This data set lists the band gap and net spin moment per atom of 6 crystals that contain fluorine, all calculated with r2SCAN in Quantum ESPRESSO. The crystal structures used here had already been relaxed with PBE before these calculations were run.

```
crystal           band gap (eV)  net moment per atom (μB)
LiMnF3 (R-3)              3.566                      1.00
LiMnF3 (P6_322)           3.437                      1.00
MgMn3F8 (Immm)            3.385                      0.42
MnZnCo2F8 (Pm)            1.591                      0.92
ZnCo3F8 (P2/m)            1.508                      0.75
K2CoAgF6 (Fm-3m)          0.000                      0.37
```

The band gaps and net spin moments per atom in the table broadly rise together, so that a crystal with a larger band gap usually also has a larger net spin moment per atom. Set against MnZnCo2F8, MgMn3F8 breaks the pattern: with 3.385 eV its band gap is larger than the 1.591 eV of MnZnCo2F8, but with 0.42 μB its net spin moment per atom is smaller than the 0.92 μB of MnZnCo2F8. Although the band gap of LiMnF3 (P6_322) is close to that of MgMn3F8, at 3.437 eV compared with 3.385 eV, the two crystals have clearly different net spin moments per atom, 1.00 μB for LiMnF3 (P6_322) and 0.42 μB for MgMn3F8.